Crystals of space group P-6m2 that contain platinum: elastic constant C44, shear modulus, formation energy and mean nearest-neighbour distance

For 14 crystals of space group P-6m2 that contain platinum, we calculated the elastic constant C44, shear modulus, formation energy and mean nearest-neighbour distance with MACE-MPA-0 in MACE, and the results are collected in the table below.

```
crystal       C44 (GPa)  shear modulus (GPa)  formation energy (eV/atom)  mean nearest-neighbour distance (Å)
PtRu9            155.33               189.16                       0.015                                2.653
NiPtRu6          135.13               158.42                       0.068                                2.656
PtIr9             90.55               135.38                       0.081                                2.726
Mn6PtIr           65.55                95.92                      -0.179                                2.494
Y2Fe2Ni6CuPt      62.27                65.25                      -0.298                                2.513
CoCu6Pt           44.02                51.18                       0.039                                2.573
Co4PtGe           26.48                50.04                       0.026                                2.432
Cu6PtIr           39.99                49.66                       0.010                                2.603
Zn3Pt             35.49                35.11                      -0.212                                2.677
Ni4PtGe           16.18                33.02                      -0.102                                2.430
Ni2Pt2SiGe        31.00                28.56                      -0.370                                2.466
GaInPt4           13.10                22.53                      -0.395                                2.641
TaPt4Ge           11.80                19.32                      -0.405                                2.622
Th2Au3Pt          12.13                10.21                      -0.792                                2.915
```

Across the table, shear modulus and elastic constant C44 broadly rise together. For Co4PtGe and Zn3Pt, the trend does not hold: the shear modulus is 50.04 GPa for Co4PtGe and 35.11 GPa for Zn3Pt, whereas the elastic constant C44 is 26.48 GPa and 35.49 GPa, respectively, so the elastic constant C44 of Co4PtGe is lower.

At 155.33 GPa, the elastic constant C44 of PtRu9 is the highest in the table. That of TaPt4Ge, 11.80 GPa, is the lowest. A mean elastic constant C44 of 21.37 GPa is found for the 4 crystals that contain germanium, and one of 65.36 GPa for all others.